**Table of distance to the site's neighbours and change in volume per atom for gallium-doped crystals**

This memo reports distance to the site's neighbours and change in volume per atom for 7 gallium-doped crystals. All values come from SevenNet-l3i5 calculations in SevenNet.

\begin{tabular}{lrrrr}
\hline
crystal & crystal structure & defect & mean distance to neighbours (Å) & change in volume (\%) \\
\hline
SiO2 & P1 & Ga-doped, cell of 24 atoms & 1.8380 & 3.1 \\
ScInSi2O7 & C2 & Ga-doped, cell of 33 atoms & 1.8306 & 2.2 \\
Si5Ge3 & R3m & Ga-doped, cell of 32 atoms & 2.4381 & 0.8 \\
Zn4CdTeS4 & R3m & Ga-doped, cell of 30 atoms & 2.4861 & 0.6 \\
Li4GeS3O & Cmc2\_1 & Ga-doped, cell of 36 atoms & 1.8913 & 0.3 \\
Mg3Te2Se & P6\_3mc & Ga-doped, cell of 36 atoms & 2.6470 & -0.3 \\
NbPbO3 & cubic perovskite & Ga-doped, cell of 40 atoms & 2.9560 & -0.6 \\
\hline
\end{tabular}

- Ga-doped NbPbO3 has the largest distance to the site's neighbours in the table, at 2.9560 Å, and Ga-doped ScInSi2O7 the smallest, at 1.8306 Å.
- In general, where the change in volume per atom is larger, the distance to the site's neighbours is smaller.
- One exception is Ga-doped SiO2 compared with Ga-doped ScInSi2O7. Its change in volume per atom is larger (3.1 % against 2.2 %), while its distance to the site's neighbours is larger (1.8380 Å against 1.8306 Å).
- Crystals that contain silicon, 3 in all, average 2.0356 Å in distance to the site's neighbours, against 2.4951 Å for the remainder.